## Properties of point defects in crystals that contain chromium: maximum atomic spin moment and distance to the site's neighbours

The table below gives the maximum atomic spin moment and distance to the site's neighbours of 6 point defects in crystals that contain chromium, all calculated with LDA in the unnamed plane-wave code.

\begin{tabular}{lrrrr}
\hline
crystal & crystal structure & defect & max. spin moment of an atom (μB) & mean distance to neighbours (Å) \\
\hline
Cr5Te8 & C2/m & Mn-doped, cell of 26 atoms & 2.8 & 2.667 \\
Cr2CuSe4 & spinel & Co-doped, cell of 28 atoms & 2.5 & 2.365 \\
Ta3CrSe8 & – & Cl-doped, sheet, cell of 36 atoms & 1.6 & 2.621 \\
Mn2CrGaN & Pmm2 & 25\% Ti & 0.9 & 1.989 \\
CrW2MoN4 & P-3m1 & V-doped, cell of 32 atoms & 0.0 & 2.072 \\
TaCr3CN3 & P3m1 & P-doped, cell of 32 atoms & 0.0 & 2.270 \\
\hline
\end{tabular}

Crystals with a larger maximum atomic spin moment tend to have a larger distance to the site's neighbours as well, although the relation is not strict. Compared with P-doped TaCr3CN3, Mn2CrGaN with 25% Ti has the larger maximum atomic spin moment (0.9 μB against 0.0 μB) and yet the smaller distance to the site's neighbours (1.989 Å against 2.270 Å). The 3 crystals that contain nitrogen have a mean maximum atomic spin moment of 0.3 μB, against 2.3 μB for the others.